# Computed minimum direct gaps across crystals of space group P3m1 that contain sulfur

We report the minimum direct gaps of 10 crystals of space group P3m1 that contain sulfur, calculated at the HSE06@PBE level with GPAW 26.7.0. All structures had previously been relaxed at the PBE+D3(BJ) level. No calculation enters the mean atomic mass, which is fixed by the formula.

```
crystal      mean atomic mass (u)  minimum direct gap (eV)
WMo3TeS7                    68.64                      1.7
Mo2TeSe2S                   84.92                      1.9
Hf2Sn2SeS7                  74.82                      1.9
Ga4In4Se5S3                 76.83                      1.2
In4SeS3                     79.30                      1.4
ZrPtS4                      69.09                      2.1
ZrSnSe3S                    79.82                      1.8
PtSnSeS3                    81.49                      1.9
GeSn3Se4S4                  72.74                      1.2
Ga4In4Se7S                  82.69                      1.1
```

Across the set, minimum direct gap spans 1.1 eV (Ga4In4Se7S) to 2.1 eV (ZrPtS4). Across these crystals, minimum direct gap does not follow mean atomic mass in any evident way.